The table lists the maximum shift of a host atom and defect formation energy of 9 point defects in crystals that contain copper, calculated with PET-MAD-S 1.6+D3(BJ) in UPET.

| crystal | crystal structure | defect | max. shift of a host atom (Å) | defect formation energy (eV) |
|---|---|---|---|---|
| AlInCu2Se4 | I-4 | Cu vacancy (site 2 of 2), cell of 31 atoms | 0.10 | 0.16 |
| InCu7O4 | C2/m | Cu vacancy (site 2 of 4), cell of 23 atoms | 0.07 | 0.35 |
| GaCuSe2 | I-42d | Ga-on-Cu antisite, cell of 32 atoms | 0.13 | 0.98 |
| CuAgHgGeTe4 | I-4 | Te-on-Ge antisite, cell of 32 atoms | 0.29 | 1.40 |
| ScCu3Se3 | R-3 | Se interstitial, cell of 29 atoms | 1.30 | 1.97 |
| Cu2ZnSnS4 | I-4 | Sn-on-Zn antisite, cell of 32 atoms | 0.73 | 2.44 |
| GaCuSeS | I2_12_12_1 | Se vacancy, cell of 31 atoms | 0.58 | 2.79 |
| BaCu2Se2 | I4/mmm | Se vacancy, cell of 24 atoms | 0.30 | 3.19 |
| NaCuSe | P4/nmm | Xe interstitial, cell of 25 atoms | 2.29 | 5.69 |

In most cases, the higher the defect formation energy, the larger the maximum shift of a host atom. Compared with the Se interstitial in ScCu3Se3, the Se vacancy in BaCu2Se2 has a higher defect formation energy (3.19 eV versus 1.97 eV) and yet a smaller maximum shift of a host atom (0.30 Å versus 1.30 Å). Values of defect formation energy range from 0.16 eV for the Cu vacancy in AlInCu2Se4 to 5.69 eV for the Xe interstitial in NaCuSe. Each defect is neutral, and its energy assumes that atoms are exchanged with the pure elements.